**A comparison of volume per atom, minimum direct gap and density in crystals of space group P6_3/mmc**

Using VASP with r2SCAN, the volume per atom, minimum direct gap and density were calculated for 7 crystals of space group P6_3/mmc, and the results are collected in the table below. The column with the mean atomic mass follows from the formula alone and is not a calculated result.

```
crystal    volume per atom (Å³)  minimum direct gap (eV)  density (g/cm³)  mean atomic mass (u)
CaCN2                     14.57                     3.97            2.282                    20
LiAlO2                     9.70                     4.54            2.821                    16
CsMgCl3                   28.35                     6.11            3.087                    53
Cs3AgS                    54.44                     1.95            3.286                   108
AgCl                      25.27                     1.78            4.709                    72
ScZn4AlO7                 11.33                     2.40            5.021                    34
PbS                       32.43                     1.73            6.126                   120
```

Looking at the volume per atom, the two ends of the range are Cs3AgS with 54.44 Å³ and LiAlO2 with 9.70 Å³. As a rough trend, the volume per atom is larger for crystals whose mean atomic mass is higher. AgCl departs from this tendency: its mean atomic mass is higher than that of CsMgCl3 (72 u against 53 u), yet its volume per atom is smaller (25.27 Å³ against 28.35 Å³).